**Crystals of three elements: effective electron mass and density**

For each of 13 crystals of three elements, the file records the effective electron mass and density as calculated with vdW-DF-cx using SIESTA.

| crystal | structure | electron mass (mₑ) | density (g/cm³) |
|---|---|---|---|
| AlInO3 | R-3c | 0.3 | 6.2 |
| LiNbO2 | P6_3/mmc | 1.7 | 5.7 |
| ZnSiO3 | Amm2 | 0.4 | 3.6 |
| Al3B5N8 | Pmm2 | 0.9 | 2.6 |
| CrWO6 | Amm2 | 0.5 | 5.1 |
| PtSnS4 | P2/m | 0.5 | 6.1 |
| MgGeO2 | P4mm | 0.8 | 3.6 |
| YAlO3 | I4/mcm | 0.6 | 5.4 |
| Ca2MgS3 | Cc | 0.3 | 2.0 |
| LaIO | P4/nmm | 0.9 | 6.1 |
| K3LaBr6 | Fm-3m | 0.4 | 2.9 |
| Bi4SeS5 | P2_1/m | 0.3 | 7.1 |
| CuAg3Br4 | P-43m | 0.2 | 5.2 |

There is no discernible trend connecting effective electron mass with density in this set. The values of effective electron mass span from 0.2 mₑ (CuAg3Br4) up to 1.7 mₑ (LiNbO2).